The table lists the formation energy, mean nearest-neighbour distance and net spin moment per atom of 17 crystals that contain palladium, calculated with PBEsol in VASP 6.6.1. The column of mean atomic mass is derived from the formula alone and involves no calculation.

\begin{tabular}{lrrrrr}
\hline
crystal & structure & formation energy (eV/atom) & mean nearest-neighbour distance (Å) & mean atomic mass (u) & net moment per atom (μB) \\
\hline
KEuAg5Pd5 & Cmm2 & -0.159 & 2.79 & 105.2 & 0.56 \\
Eu3In4Pd4 & I-43m & -0.579 & 2.75 & 121.9 & 1.91 \\
Mn2Fe3Pd7 & Fmmm & -0.048 & 2.65 & 85.2 & 1.57 \\
InCoAgPd3 & P3m1 & -0.103 & 2.65 & 100.1 & 0.33 \\
MnCoPd2 & Pmmm & -0.019 & 2.63 & 81.7 & 0.00 \\
NiPd & Fd-3m & 0.079 & 2.62 & 82.6 & 0.53 \\
Fe3Pd & Cmmm & 0.120 & 2.59 & 68.5 & 2.08 \\
TiFeNi3Pd3 & P-4m2 & -0.300 & 2.56 & 74.9 & 0.63 \\
FeNiPd & Imm2 & -0.035 & 2.53 & 73.7 & 1.25 \\
CoPd & Cmmm & 0.063 & 2.52 & 82.7 & 1.08 \\
Fe2NiPd & P3m1 & 0.091 & 2.51 & 69.2 & 1.56 \\
Fe2CoPd & R-3m & 0.100 & 2.49 & 69.3 & 1.82 \\
Fe3Co3NiPd2 & P31m & 0.088 & 2.49 & 68.4 & 1.57 \\
Fe7CoNi5Pd & P4mm & -0.015 & 2.48 & 60.7 & 1.65 \\
Co5Pd & Amm2 & 0.055 & 2.44 & 66.8 & 1.45 \\
Co6CuPd & Pmm2 & 0.064 & 2.43 & 65.4 & 1.25 \\
Fe3Co4Pd & Pm & 0.057 & 2.40 & 63.7 & 1.87 \\
\hline
\end{tabular}

At 2.79 Å, the mean nearest-neighbour distance of KEuAg5Pd5 is the largest in the table. The smallest is that of Fe3Co4Pd, at 2.40 Å. Crystals with a higher mean atomic mass mostly have a larger mean nearest-neighbour distance as well. CoPd and Fe3Pd go against this tendency. The mean atomic mass of CoPd is higher (82.7 u against 68.5 u), yet its mean nearest-neighbour distance is smaller: 2.52 Å against 2.59 Å. Co6CuPd and Fe7CoNi5Pd also break the tendency: Co6CuPd has the higher mean atomic mass (65.4 u against 60.7 u), yet its mean nearest-neighbour distance is smaller (2.43 Å against 2.48 Å).